Table of maximum atomic spin moments for crystals that contain selenium

I calculated the maximum atomic spin moments of 7 crystals that contain selenium with PBEsol, using FLEUR MaX-R8.1, and put the results in the table below. Before these calculations, the geometries had already been relaxed with PBE+D3(BJ). The mean atomic mass column comes straight from the chemical formula, not from the calculations.

```
crystal    structure  max. spin moment of an atom (μB)  mean atomic mass (u)
ReMoSeS3        P3m1                             0.000                  76.2
VMoTe2SeS       P3m1                             0.679                  85.5
VSe2       CdI2 type                             0.000                  69.6
ReWSeS3         P3m1                             0.001                  90.9
VSnSeS3         P3m1                             1.082                  57.5
Re2TeSe2S       P3m1                             0.283                 115.0
V2Te2SeS        P3m1                             0.705                  78.0
```

Averaged over the 3 crystals that contain rhenium, the maximum atomic spin moment is 0.095 μB. For the rest it is 0.617 μB. For these entries the maximum atomic spin moment and the mean atomic mass look unrelated, at least without a clear trend one way or the other.

Calculations of this kind don't tell you whether all of these crystals can actually be made, and some of them exist only on paper.